**Computed outward shift of the neighbours, defect formation energy and maximum shift of a host atom for point defects in crystals that contain indium**

For 11 point defects in crystals that contain indium, the outward shift of the neighbours, defect formation energy and maximum shift of a host atom were calculated with SevenNet-0 in SevenNet. The results are given in the following table.

```
crystal,crystal structure,defect,mean outward shift of neighbours (Å),defect formation energy (eV),max. shift of a host atom (Å)
InSb,zinc blende,"Sb vacancy, cell of 31 atoms",-0.55,1.4,0.55
InN,rock salt,"N vacancy, cell of 31 atoms",-0.07,1.7,0.07
ScAlInN3,P3m1,"Sc-on-In antisite (site 1 of 2), cell of 36 atoms",-0.06,-3.7,0.07
ScInN2,R-3m,"Sc-on-In antisite, cell of 28 atoms",-0.04,-4.6,0.05
InAg6Sn,Pmm2,"Ag vacancy (site 4 of 4), cell of 31 atoms",-0.03,0.4,0.18
Sc4InN3,P6_3/mmc,"Sc-on-In antisite, cell of 48 atoms",0.02,0.4,0.04
Ga2In3As5,R3m,"In-on-As antisite (site 5 of 5), cell of 30 atoms",0.11,1.2,0.13
ScGaInN3,P3m1,"In-on-Ga antisite, cell of 24 atoms",0.14,0.8,0.16
Al5InAs3P3,Cm,"Al vacancy (site 1 of 5), cell of 23 atoms",0.16,2.8,0.88
Sc4InN5,R-3m,"Sc vacancy (site 2 of 2), cell of 29 atoms",0.16,7.5,0.18
Al2GaInO6,R3,"In-on-Al antisite (site 1 of 2), cell of 40 atoms",0.17,4.3,0.23
```

- In general, crystals with a higher defect formation energy also have a larger maximum shift of a host atom, although the relation is not strict.
- The tendency is not followed by the N vacancy in InN and the Ag vacancy in InAg6Sn. Here the N vacancy in InN has the higher defect formation energy, 1.7 eV compared with 0.4 eV, while its maximum shift of a host atom of 0.07 Å is smaller than the value of 0.18 Å for the Ag vacancy in InAg6Sn.
- Averaged over the 6 crystals that contain nitrogen, the maximum shift of a host atom is 0.10 Å. For the others, the average is 0.39 Å.
- The largest maximum shift of a host atom in the table belongs to the Al vacancy in Al5InAs3P3 (0.88 Å). The smallest belongs to the Sc-on-In antisite in Sc4InN3 (0.04 Å).

All defects considered are neutral. Their energies are given for atoms exchanged with the pure elements.